# Computed lattice parameter a, effective hole mass and effective electron mass of selected crystals of space group P3m1

The table below lists the lattice parameter a, effective hole mass and effective electron mass of 10 crystals of space group P3m1, calculated with LDA in CP2K.

<table>
<tr><th>crystal</th><th>a (Å)</th><th>hole mass (mₑ)</th><th>electron mass (mₑ)</th></tr>
<tr><td>ZrPCl</td><td>3.6137</td><td>1.083</td><td>1.0</td></tr>
<tr><td>Al5GaN6</td><td>3.0944</td><td>0.753</td><td>0.3</td></tr>
<tr><td>ScGa5N6</td><td>3.2098</td><td>0.567</td><td>0.2</td></tr>
<tr><td>Al2GaP3</td><td>3.8335</td><td>0.280</td><td>0.3</td></tr>
<tr><td>ScAlIn2N4</td><td>3.4035</td><td>0.589</td><td>0.2</td></tr>
<tr><td>Al3Sb2As</td><td>4.2081</td><td>0.199</td><td>0.1</td></tr>
<tr><td>Ga2BP3</td><td>3.6097</td><td>0.235</td><td>0.4</td></tr>
<tr><td>Cd6SeS5</td><td>4.1304</td><td>0.275</td><td>0.1</td></tr>
<tr><td>MgZnS2</td><td>3.8643</td><td>0.458</td><td>0.2</td></tr>
<tr><td>MgZn3Se4</td><td>3.9984</td><td>0.274</td><td>0.1</td></tr>
</table>

The lattice parameter a is largest for Al3Sb2As and smallest for Al5GaN6, with values of 4.2081 Å and 3.0944 Å. In general, the effective hole mass tends to be smaller where the lattice parameter a is larger, though not in every case.

Not every pair follows the pattern. For ZrPCl and ScGa5N6, the lattice parameters a are 3.6137 Å and 3.2098 Å, so ZrPCl has the larger lattice parameter a, yet the effective hole masses are 1.083 mₑ and 0.567 mₑ, and the effective hole mass of ZrPCl is the larger one. The tendency is broken again by MgZnS2 and Ga2BP3. With 3.8643 Å, the lattice parameter a of MgZnS2 is larger than the 3.6097 Å of Ga2BP3, whereas its effective hole mass is larger, at 0.458 mₑ compared with 0.235 mₑ. With lattice parameters a of 3.6137 Å and 3.6097 Å, ZrPCl and Ga2BP3 are almost alike in this respect, yet their effective hole masses of 1.083 mₑ and 0.235 mₑ are clearly apart. For the 3 crystals in the table that contain nitrogen, the mean lattice parameter a comes to 3.2359 Å. The remaining crystals have a mean of 3.8940 Å.